Results for crystals that contain niobium: Poisson's ratio, minimum optical phonon frequency, Young's modulus and elastic constant C13

Below are the Poisson's ratio, minimum optical phonon frequency, Young's modulus and elastic constant C13 of 9 crystals that contain niobium. All values come from PET-OMat-S calculations run in UPET 0.3.1.

```
crystal      structure  Poisson's ratio  min. optical phonon at Γ (cm⁻¹)  Young's modulus (GPa)  C13 (GPa)
HfNbSiC         P4/mmm             0.29                            -77.7                  201.2         62
Nb5CN4            I4/m             0.32                            107.6                  309.6        128
TiNbAsC            R3m             0.31                            161.8                  200.1        141
ZrTa2Nb2WN6        P-6             0.26                            156.5                  398.9        152
Nb3W            P4/mmm             0.45                            134.3                   59.4        163
TaNbMo3            R3m             0.34                            163.7                  220.5        182
NbMoN2             P-6             0.33                            142.5                  294.4        192
NbRu            P4/mmm             0.40                            142.2                  136.7        193
Hf3Nb2N5          R-3m             0.30                             79.3                  317.3        208
```

TaNbMo3 shows the highest minimum optical phonon frequency in the table (163.7 cm⁻¹). The lowest minimum optical phonon frequency belongs to HfNbSiC (-77.7 cm⁻¹). Knowing the Poisson's ratio of a crystal here says little about its minimum optical phonon frequency. The 3 crystals that contain carbon have a mean minimum optical phonon frequency of 63.9 cm⁻¹, against 136.4 cm⁻¹ for the others. Imaginary phonon frequencies are listed as negative numbers in this table. Any such entry means the structure is not stable in its current form.